The values of lattice parameter a, Young's modulus and Poisson's ratio shown here for 7 crystals of space group P6/mmm come from PBEsol calculations carried out in SIESTA.

| crystal | a (Å) | Young's modulus (GPa) | Poisson's ratio |
|---|---|---|---|
| VB2 | 2.9968 | 580.62 | 0.17 |
| LiZnC12 | 4.3352 | 171.03 | 0.22 |
| TaB2 | 3.0960 | 521.05 | 0.23 |
| ScH2Cl | 3.5072 | 88.61 | 0.30 |
| LuH2Cl | 3.6701 | 74.76 | 0.31 |
| CdCu5 | 4.7819 | 149.24 | 0.32 |
| YH2Cl | 3.7948 | 61.34 | 0.34 |

The Poisson's ratio is highest for YH2Cl and lowest for VB2, at 0.34 and 0.17 respectively. There is a general tendency here: where the Poisson's ratio is higher, the Young's modulus is usually lower. Comparing TaB2 and LiZnC12 shows an exception. The Poisson's ratio is higher for TaB2 (0.23) than for LiZnC12 (0.22). The Young's modulus, however, is higher for TaB2 (521.05 GPa) than for LiZnC12 (171.03 GPa).